In this table, 12 crystals that contain aluminium appear with their bulk modulus, elastic constant C13 and elastic constant C33. None of the numbers were measured. All were calculated with MACE-MPA-0 in MACE 0.3.16.

| crystal | structure | bulk modulus (GPa) | C13 (GPa) | C33 (GPa) |
|---|---|---|---|---|
| Al3InSbAs3 | R3m | 61.8 | 38.13 | 113 |
| Al3Co | P-3m1 | 99.3 | 65.32 | 197 |
| LiGdAl3 | I4mm | 62.9 | 45.24 | 86 |
| Nb6AlSiC4 | P-6m2 | 219.9 | 165.77 | 306 |
| NbAlCO | P3m1 | 158.1 | 135.43 | 338 |
| AlGa4InSb6 | P3m1 | 47.5 | 25.20 | 97 |
| AlTlNi2 | P4/mmm | 127.0 | 121.20 | 167 |
| Al2Os6C | P4/mmm | 283.9 | 259.12 | 316 |
| Al3AsP2 | I-4m2 | 93.4 | 76.20 | 127 |
| LaTiAl2O6 | P4/mmm | 191.5 | 110.04 | 324 |
| TiAl2Cu | P4/mmm | 127.4 | 99.75 | 190 |
| Al4CuAg | I422 | 92.6 | 57.53 | 163 |

On the whole, bulk modulus follows elastic constant C13: where the elastic constant C13 is higher, the bulk modulus tends to be higher. One exception is NbAlCO: its elastic constant C13 is higher than that of LaTiAl2O6 (135.43 GPa against 110.04 GPa), yet its bulk modulus is lower, at 158.1 GPa against 191.5 GPa.